With SevenNet-l3i5+D3(BJ) in SevenNet, the transverse speed of sound and Young's modulus were calculated for 15 crystals of three elements. The table collects the results.

| crystal | transverse speed of sound (km/s) | Young's modulus (GPa) |
|---|---|---|
| Na3Ag2Cl5 (C2/m) | 1.8 | 32.28 |
| AlIn2Sb3 (P3m1) | 1.6 | 35.99 |
| Na2PbO2 (P2_12_12_1) | 1.7 | 42.19 |
| KAuO2 (P2_1/c) | 1.8 | 57.14 |
| Sr4Se3S (Pm-3m) | 2.3 | 61.70 |
| AlIn2As3 (P3m1) | 2.2 | 62.86 |
| TiSiO4 (F-43m) | 3.6 | 65.68 |
| LiZnN (P2_1/c) | 2.9 | 95.89 |
| Sr3MgO4 (Pm-3m) | 3.6 | 150.19 |
| ScIn3O6 (R32) | 3.1 | 164.09 |
| SrMg3O4 (Pm-3m) | 4.6 | 202.87 |
| ScInN2 (Imma) | 3.8 | 244.67 |
| YAl3O6 (R3) | 4.7 | 254.61 |
| Mg4NiO5 (C2/m) | 5.1 | 267.33 |
| Sc4AlN5 (C2/m) | 5.7 | 341.85 |

Of all entries, Sc4AlN5 has the highest transverse speed of sound (5.7 km/s) and AlIn2Sb3 the lowest (1.6 km/s). Across the table, a higher transverse speed of sound is mostly found in crystals whose Young's modulus is higher. Against this tendency, Na2PbO2 has a higher Young's modulus than Na3Ag2Cl5 (42.19 GPa against 32.28 GPa) but a lower transverse speed of sound (1.7 km/s against 1.8 km/s). A mean transverse speed of sound of 4.4 km/s is found for the 3 crystals that contain magnesium, and one of 2.9 km/s for all others.